Listed here are 10 crystals that contain cadmium with their density, density of states near the Fermi level, volume per atom and formation energy. These are calculated values, obtained with PBEsol in VASP, not measurements.

| crystal | structure | density (g/cm³) | DOS within 0.2 eV of the Fermi level (states/eV per atom) | volume per atom (Å³) | formation energy (eV/atom) |
|---|---|---|---|---|---|
| Cd4Sn3Pb | I-42m | 8.16 | 0.56 | 25.765 | 0.1181 |
| Y3CdN | Pm-3m | 6.02 | 0.82 | 21.673 | -0.9651 |
| CaLaCd4 | F-43m | 7.06 | 0.50 | 24.641 | -0.3429 |
| Cd3Au | Cu3Au type | 11.56 | 0.29 | 19.178 | -0.0905 |
| CdRuP2 | R3m | 5.63 | 0.81 | 20.310 | 0.0989 |
| TiCdAg2O4 | P-3m1 | 6.79 | 0.87 | 13.443 | -1.2147 |
| CdAg2Sn | Pm | 9.52 | 0.28 | 19.479 | -0.0036 |
| CdNiO2 | P3m1 | 6.32 | 0.54 | 13.349 | -0.6865 |
| Cd4Bi2O | I4/mmm | 9.02 | 0.32 | 23.242 | -0.1358 |
| Cd2Cu3Se2S3 | R3m | 5.29 | 0.58 | 21.027 | -0.2805 |

As a rule, crystals with a higher density have a lower density of states near the Fermi level, though the tendency is not strict. One exception is TiCdAg2O4. Its density is higher than that of Cd2Cu3Se2S3 (6.79 g/cm³ against 5.29 g/cm³), yet its density of states near the Fermi level is higher (0.87 states/eV per atom against 0.58 states/eV per atom). The density ranges from 5.29 g/cm³ for Cd2Cu3Se2S3 to 11.56 g/cm³ for Cd3Au.